VASP was used with revTPSS for all entries. The table holds longitudinal speed of sound, density, bulk modulus and mean nearest-neighbour distance. It covers 11 elemental crystals.

| crystal | structure | longitudinal speed of sound (km/s) | density (g/cm³) | bulk modulus (GPa) | mean nearest-neighbour distance (Å) |
|---|---|---|---|---|---|
| Au | fcc | 3.4 | 19.2 | 176 | 2.8887 |
| Sn | diamond | 3.5 | 5.6 | 42 | 2.8345 |
| Pt | fcc | 4.2 | 21.6 | 291 | 2.7695 |
| Pd | fcc | 4.8 | 12.1 | 208 | 2.7421 |
| Cu | fcc | 5.3 | 9.4 | 178 | 2.5111 |
| Ti | fcc | 6.1 | 4.7 | 117 | 2.8821 |
| Ni | fcc | 6.5 | 9.4 | 243 | 2.4469 |
| Fe | bcc | 6.5 | 8.5 | 227 | 2.4230 |
| Mo | bcc | 6.7 | 10.2 | 284 | 2.7240 |
| Si | diamond | 8.7 | 2.3 | 94 | 2.3548 |
| C | diamond | 17.9 | 3.5 | 441 | 1.5420 |

A higher longitudinal speed of sound mostly goes with a smaller mean nearest-neighbour distance. The link is not strict. Not every pair fits. Ti has the higher longitudinal speed of sound, 6.1 km/s compared with 4.2 km/s for Pt. Its mean nearest-neighbour distance, 2.8821 Å, is larger than the 2.7695 Å of Pt. Split the table into two groups. The 3 crystals that have the diamond structure have a mean longitudinal speed of sound of 10.0 km/s. The rest average 5.4 km/s. The top value of the longitudinal speed of sound belongs to C: 17.9 km/s. The bottom value belongs to Au: 3.4 km/s.